# Computed band gaps across crystals of space group R3m

Using VASP 6.6.1 with r2SCAN0, we computed the band gaps for a set of 6 crystals of space group R3m, listed in the table that follows. The geometries used here come from an earlier relaxation with HSE06. One column, the mean atomic mass, is simply worked out from the formula rather than calculated.

<table>
<tr><th>crystal</th><th>band gap (eV)</th><th>mean atomic mass (u)</th></tr>
<tr><td>Zn3Hg2Se4S</td><td>1.810</td><td>94.53</td></tr>
<tr><td>Zn3Cd2Se4S</td><td>2.800</td><td>76.89</td></tr>
<tr><td>Al4HgAs4Se</td><td>2.813</td><td>68.72</td></tr>
<tr><td>ZnAl4As4Se</td><td>3.044</td><td>55.20</td></tr>
<tr><td>BaTiO3</td><td>5.095</td><td>46.64</td></tr>
<tr><td>SiC</td><td>3.916</td><td>20.05</td></tr>
</table>

Among these crystals, BaTiO3 has the largest band gap, at 5.095 eV, while Zn3Hg2Se4S has the smallest band gap, at 1.810 eV. The band gap and the mean atomic mass pull in opposite directions. A larger band gap usually means a lower mean atomic mass.

An exception to this trend shows up with BaTiO3 and SiC. Although BaTiO3 has the larger band gap of the two (5.095 eV against 3.916 eV), its mean atomic mass is higher, at 46.64 u against 20.05 u. The mean band gap is 2.551 eV among the 3 crystals that contain zinc and 3.941 eV among the rest.

Not every crystal here is known to be makeable. Calculations of this kind can't settle that, and some exist only on paper.